# Computed shear moduli of crystals of space group R-3m

Calculated here with r2SCAN in VASP 6.6.1: shear moduli of 11 crystals of space group R-3m, one row per crystal. The column for mean atomic mass is fixed by each formula and was not calculated.

```
crystal  mean atomic mass (u)  shear modulus (GPa)
LaTlTe2                 149.6                 17.2
AgInTe2                 119.5                 20.1
LaTlSe2                 125.3                 20.6
LaTlS2                  101.9                 22.6
ScInTe2                 103.7                 22.8
AlAg                     67.4                 28.6
YAgO2                    57.2                 30.7
AlAgO2                   41.7                 63.5
SrCaO2                   39.9                 68.1
CoPdO2                   49.3                 94.6
Ta2WB6                   67.8                185.4
```

Of all entries, Ta2WB6 comes out with the highest shear modulus (185.4 GPa) and LaTlTe2 with the lowest shear modulus (17.2 GPa). There is a general tendency for a higher mean atomic mass to come with a lower shear modulus.

Compared with AlAgO2, Ta2WB6 has a higher mean atomic mass, 67.8 u against 41.7 u, and nevertheless a higher shear modulus, 185.4 GPa against 63.5 GPa. With almost equal mean atomic mass, 67.4 u for AlAg and 67.8 u for Ta2WB6, the two still end up far apart in shear modulus, at 28.6 GPa and 185.4 GPa. Down one group of the periodic table: LaTlS2 22.6 GPa, LaTlSe2 20.6 GPa, LaTlTe2 17.2 GPa. The shear modulus goes down with each step. Averaged over the 3 crystals that contain tellurium, the shear modulus is 20.0 GPa. The remaining crystals average 64.3 GPa.